Calculated values of the substitution energy and change in volume per atom are presented for 15 point defects in crystals that contain molybdenum. The calculations were carried out with the unnamed code at the r2SCAN level.

```json
[
  {"crystal": "TiMo7N8", "crystal structure": "P3m1", "defect": "P-doped, cell of 32 atoms", "substitution energy (eV)": 2.0, "change in volume (%)": 3.5},
  {"crystal": "TiAl6Mo", "crystal structure": "C2/m", "defect": "Pb-doped, cell of 48 atoms", "substitution energy (eV)": 4.8, "change in volume (%)": 2.9},
  {"crystal": "W2MoSi6", "crystal structure": "C2/m", "defect": "Bi-doped, cell of 45 atoms", "substitution energy (eV)": 4.4, "change in volume (%)": 2.3},
  {"crystal": "MoN", "crystal structure": "P6_3/mmc", "defect": "Au-doped, cell of 32 atoms", "substitution energy (eV)": 5.6, "change in volume (%)": 2.1},
  {"crystal": "ZrHf3Mo2N6", "crystal structure": "R3", "defect": "Pb-doped, cell of 48 atoms", "substitution energy (eV)": 5.6, "change in volume (%)": 1.7},
  {"crystal": "CrMo3N4", "crystal structure": "P-6m2", "defect": "Cu-doped, cell of 32 atoms", "substitution energy (eV)": 2.2, "change in volume (%)": 1.3},
  {"crystal": "Ta2WMoP4", "crystal structure": "Amm2", "defect": "As-doped, cell of 24 atoms", "substitution energy (eV)": 1.0, "change in volume (%)": 0.9},
  {"crystal": "TiNb2MoSi8", "crystal structure": "C222", "defect": "Ga-doped, cell of 24 atoms", "substitution energy (eV)": 0.2, "change in volume (%)": 0.7},
  {"crystal": "Al5Mo", "crystal structure": "R-3c", "defect": "Nb-doped, cell of 48 atoms", "substitution energy (eV)": -0.2, "change in volume (%)": 0.6},
  {"crystal": "W2Mo3Si3", "crystal structure": "Ibam", "defect": "Al-doped, cell of 32 atoms", "substitution energy (eV)": 0.5, "change in volume (%)": 0.6},
  {"crystal": "W3Mo2N5", "crystal structure": "Cm", "defect": "Ta-doped, cell of 30 atoms", "substitution energy (eV)": -2.4, "change in volume (%)": 0.3},
  {"crystal": "MoBi6O12", "crystal structure": "R-3", "defect": "Ge-doped, cell of 57 atoms", "substitution energy (eV)": -0.2, "change in volume (%)": -0.3},
  {"crystal": "GaMo2C", "crystal structure": "P6_3/mmc", "defect": "V-doped, cell of 32 atoms", "substitution energy (eV)": -1.0, "change in volume (%)": -0.7},
  {"crystal": "Mo3B", "crystal structure": "Cmcm", "defect": "N-doped, cell of 24 atoms", "substitution energy (eV)": 1.2, "change in volume (%)": -0.8},
  {"crystal": "W3Mo2", "crystal structure": "I4/mmm", "defect": "Cr-doped, cell of 25 atoms", "substitution energy (eV)": 0.6, "change in volume (%)": -0.9}
]
```

A larger change in volume per atom is, for the most part, accompanied by a higher substitution energy. One exception is Nb-doped Al5Mo relative to N-doped Mo3B. The change in volume per atom is 0.6 % for Nb-doped Al5Mo and −0.8 % for N-doped Mo3B, but the substitution energy of Nb-doped Al5Mo, −0.2 eV, is lower than the 1.2 eV of N-doped Mo3B.

Energies are quoted for neutral defects, with the pure elements serving as the reference for exchanged atoms.